For 7 crystals of space group P-4m2, the density of states near the Fermi level, Fermi velocity, formation energy and lattice parameter a given here were calculated with rev-vdW-DF2, using VASP 6.6.1.

```
crystal  DOS within 0.2 eV of the Fermi level (states/eV per atom)  mean Fermi velocity (×10⁵ m/s)  formation energy (eV/atom)   a (Å)
MnFeTe2                                                       0.51                             3.8                       -0.06  3.6499
FeCoSe2                                                       0.49                             3.5                       -0.30  3.6446
CrCuTe2                                                       0.58                             3.2                        0.01  4.0102
FeCoTe2                                                       0.69                             2.8                       -0.05  3.7846
CrFeSe2                                                       0.51                             2.8                       -0.28  3.5832
FeNiSe2                                                       0.88                             2.4                       -0.26  3.6376
ZnFeSe2                                                       0.88                             1.5                       -0.19  3.9668
```

In general, a higher Fermi velocity goes together with a lower density of states near the Fermi level in this set, although the relation is not strict. One departure from this pattern concerns CrCuTe2 and CrFeSe2. The Fermi velocity of CrCuTe2 is higher (3.2 ×10⁵ m/s against 2.8 ×10⁵ m/s), while its density of states near the Fermi level is higher (0.58 states/eV per atom against 0.51 states/eV per atom).